Maximum shift of a host atom and outward shift of the neighbours across point defects in crystals that contain tellurium

Here we collect 13 point defects in crystals that contain tellurium. For each, the maximum shift of a host atom and outward shift of the neighbours were calculated with PBEsol, using VASP 6.6.1.

```json
[
  {"crystal": "Zn3Te2Se", "crystal structure": "P3m1", "defect": "Te vacancy (site 3 of 4), cell of 35 atoms", "max. shift of a host atom (Å)": 0.826, "mean outward shift of neighbours (Å)": -0.45},
  {"crystal": "Hg3Te2Br2", "crystal structure": "I2_13", "defect": "Br-on-Te antisite, cell of 28 atoms", "max. shift of a host atom (Å)": 0.489, "mean outward shift of neighbours (Å)": 0.25},
  {"crystal": "Hg6Te3Se2S", "crystal structure": "P3m1", "defect": "Hg-on-Se antisite (site 2 of 2), cell of 36 atoms", "max. shift of a host atom (Å)": 0.466, "mean outward shift of neighbours (Å)": 0.20},
  {"crystal": "MgCdTe2", "crystal structure": "P3m1", "defect": "Mg vacancy, cell of 35 atoms", "max. shift of a host atom (Å)": 0.308, "mean outward shift of neighbours (Å)": -0.25},
  {"crystal": "ZnCdTeSe", "crystal structure": "P3m1", "defect": "Zn vacancy, cell of 35 atoms", "max. shift of a host atom (Å)": 0.260, "mean outward shift of neighbours (Å)": -0.18},
  {"crystal": "Al2TeC", "crystal structure": "R3m", "defect": "Al vacancy (4-fold site), cell of 27 atoms", "max. shift of a host atom (Å)": 0.248, "mean outward shift of neighbours (Å)": 0.25},
  {"crystal": "PdTe", "crystal structure": "NiAs type", "defect": "Te-on-Pd antisite, cell of 32 atoms", "max. shift of a host atom (Å)": 0.209, "mean outward shift of neighbours (Å)": 0.16},
  {"crystal": "Pb4TeSe3", "crystal structure": "R-3m", "defect": "Se vacancy (site 1 of 2), cell of 31 atoms", "max. shift of a host atom (Å)": 0.140, "mean outward shift of neighbours (Å)": -0.07},
  {"crystal": "GaTe", "crystal structure": "rock salt", "defect": "Te-on-Ga antisite, cell of 32 atoms", "max. shift of a host atom (Å)": 0.131, "mean outward shift of neighbours (Å)": 0.13},
  {"crystal": "LaMg2Te3F", "crystal structure": "P-6m2", "defect": "F vacancy, +1.6% biaxial strain in the (0001) plane, cell of 27 atoms", "max. shift of a host atom (Å)": 0.104, "mean outward shift of neighbours (Å)": 0.10},
  {"crystal": "BiSbTe2Se", "crystal structure": "P1", "defect": "Sb-on-Bi antisite (next to 4 Se and 2 Te), cell of 30 atoms", "max. shift of a host atom (Å)": 0.095, "mean outward shift of neighbours (Å)": -0.05},
  {"crystal": "Zn2Cd2TeSe2S", "crystal structure": "P3m1", "defect": "Cd-on-Te antisite, cell of 32 atoms", "max. shift of a host atom (Å)": 0.086, "mean outward shift of neighbours (Å)": 0.06},
  {"crystal": "PbTe", "crystal structure": "rock salt", "defect": "Pb-on-Te antisite, cell of 32 atoms", "max. shift of a host atom (Å)": 0.013, "mean outward shift of neighbours (Å)": 0.01}
]
```

The maximum shift of a host atom ranges from 0.013 Å for the Pb-on-Te antisite in PbTe up to 0.826 Å for the Te vacancy in Zn3Te2Se. In this table, the outward shift of the neighbours and the maximum shift of a host atom show no clear relation to each other.